Calculated density of states near the Fermi level and work function of films that contain silicon

What follows is a table of 13 films that contain silicon. The density of states near the Fermi level and work function given for each were calculated in Quantum ESPRESSO 7.5 with PBEsol.

| crystal | crystal structure | film | DOS within 0.2 eV of the Fermi level (states/eV per atom) | work function (eV) |
|---|---|---|---|---|
| CoSi2(110) | – | 10 Å, Co at the surface | 0.48 | 4.78 |
| MnCo2Si(110) | – | 8 Å, Co at the surface | 0.71 | 4.89 |
| CaSi2(10-11) | R-3m | 16.1 Å | 0.35 | 3.87 |
| Co3Ni2Si10(110) | – | 10 Å, Ni at the surface | 0.49 | 4.81 |
| Hf2Ti3Si10(001) | – | 11 Å, Hf at the surface | 0.46 | 3.59 |
| HfTiSi4(001) | – | 8 Å, Hf at the surface | 0.53 | 3.67 |
| NiSi2(111) | fluorite | 12.5 Å | 0.32 | 4.56 |
| W3Mo2Si10(110) | – | 11 Å, Mo at the surface | 0.43 | 4.30 |
| Si7C(11-20) | P3m1 | 5.4 Å | 0.21 | 4.98 |
| W2MoSi6(110) | I4/mmm | 4.5 Å | 0.69 | 4.49 |
| Si3GeC2(100) | Imm2 | 4.7 Å | 0.55 | 5.21 |
| TiSiGe(010) | Fdd2 | 8.6 Å | 0.86 | 3.87 |
| CoNi2Si6(11-20) | P-3m1 | 5.7 Å | 0.53 | 5.02 |

One looks in vain here for a clear link between the work function and the density of states near the Fermi level.